Elastic constant C12, transverse speed of sound and elastic constant C13 of crystals that contain titanium

The table below lists 15 crystals that contain titanium with their elastic constant C12, transverse speed of sound and elastic constant C13, all calculated with HSE06 in the unnamed plane-wave code.

| crystal | C12 (GPa) | transverse speed of sound (km/s) | C13 (GPa) |
|---|---|---|---|
| Ti2Co3Ir3 (R-3m) | 169.72 | 3.45 | 138.2 |
| TiAl5Cu (P4/mmm) | 40.70 | 3.55 | 89.3 |
| Ti2TaSi2 (P4/mbm) | 96.57 | 4.04 | 120.0 |
| SrTiNiAs2 (I-4m2) | 50.73 | 2.28 | 48.7 |
| Ti3Co4Pt (R-3m) | 175.85 | 2.91 | 142.0 |
| Ti2AlMo (P4/mmm) | 109.76 | 3.25 | 94.9 |
| ZrTiCu (P4/nmm) | 107.20 | 2.75 | 77.3 |
| Ti7TaC4 (R3m) | 109.56 | 3.57 | 71.9 |
| TiAl10W (P312) | 79.18 | 4.13 | 59.8 |
| ZrTiC2 (P-3m1) | 129.21 | 5.55 | 131.7 |
| Ti3N2 (R-3m) | 97.03 | 5.53 | 126.2 |
| Ti2VC3 (P-3m1) | 143.79 | 6.54 | 151.0 |
| TiAl5Rh (P4/mmm) | 58.47 | 4.14 | 75.2 |
| Ti3Co4Cu (R-3m) | 154.42 | 2.93 | 128.3 |
| Ti7NbC4 (R3m) | 105.62 | 3.86 | 71.8 |

I could not find a consistent link between the elastic constant C13 and the transverse speed of sound in these data. The transverse speed of sound ranges from 2.28 km/s for SrTiNiAs2 up to 6.54 km/s for Ti2VC3.